## Minimum direct gaps across crystals of three elements

Tabulated are calculated minimum direct gaps (r2SCAN+rVV10, VASP 6.6.1) for 17 crystals of three elements. All crystal structures had been relaxed with PBEsol prior to these calculations. Unlike the other columns, the mean atomic mass is fixed by the formula alone.

```
crystal,structure,minimum direct gap (eV),mean atomic mass (u)
Pb5Te4Se,R-3m,0.87,162.5
Cd2TeSe,P3m1,0.66,107.8
HfPbO3,I4/m,2.71,86.7
GaAlSb2,P3m1,0.50,85.1
HfGeO3,I4/m,2.24,59.8
Y3In2N5,R-3m,1.47,56.6
WSnO5,Pmn2_1,1.47,54.6
InCuO2,P6_3/mmc,1.19,52.6
Y3TaO7,C222_1,4.26,50.9
ScTaO4,P2/c,4.62,48.3
LiTaO3,R-3c,3.85,47.2
LiTaO3,R3c,4.26,47.2
Zr4HfO10,R-3m,4.27,46.9
YCuO2,R-3m,2.95,46.1
TaAlO4,Cmmm,2.33,45.3
YAlO3,R-3c,5.76,32.8
Al2CO,P-6m2,2.34,20.5
```

The minimum direct gap is largest for YAlO3, at 5.76 eV, and smallest for GaAlSb2, at 0.50 eV. Crystals with a larger minimum direct gap mostly have a lower mean atomic mass. Counter to this, the mean atomic mass of ScTaO4 (48.3 u) is higher than that of Al2CO (20.5 u), although ScTaO4 has the larger minimum direct gap (4.62 eV against 2.34 eV). A further exception is Y3TaO7: its minimum direct gap is larger than that of TaAlO4 (4.26 eV vs. 2.33 eV), yet its mean atomic mass is higher (50.9 u vs. 45.3 u). Averaged over the 13 crystals that contain oxygen, the minimum direct gap is 3.25 eV. The remaining crystals average 0.88 eV.